## Crystals of the Cu3Au type: calculated shear modulus and Grüneisen parameter

This entry collects shear modulus and Grüneisen parameter for 18 crystals of the Cu3Au type. The values come from PET-OMAD-S calculations carried out in UPET. The mean atomic mass given for each crystal follows from its formula alone.

```
crystal	shear modulus (GPa)	mean atomic mass (u)	Grüneisen parameter at 300 K
AgMo3	80.23	99	2.755
ZrRh3	103.90	100	2.425
RhIr3	238.26	170	2.640
SrBi3	18.44	179	2.469
Pt3Pb	46.85	198	3.287
PdIr3	164.37	171	3.262
TiRh3	130.93	89	2.083
InPt3	61.13	175	2.615
Ti3Al	44.87	43	1.287
MgPd3	43.56	86	1.697
AgPd3	42.69	107	2.468
Ag3Pt	43.10	130	2.766
Ag3Sn	22.99	111	2.629
HfRh3	108.72	122	2.133
CaTl3	15.70	163	2.226
Pd3Sn	63.55	109	2.473
Au3Pd	33.49	174	2.743
CuRh3	102.80	93	2.381
```

The Grüneisen parameter and the mean atomic mass tend to go up and down together across the table. CaTl3 does not follow this pattern: its mean atomic mass is higher than that of AgMo3 (163 u against 99 u), yet its Grüneisen parameter is smaller (2.226 against 2.755).

SrBi3 and Ag3Pt also run against the trend: SrBi3 has the higher mean atomic mass (179 u against 130 u), yet its Grüneisen parameter of 2.469 is smaller than that of Ag3Pt (2.766). The largest Grüneisen parameter here belongs to Pt3Pb (3.287), and the smallest to Ti3Al (1.287).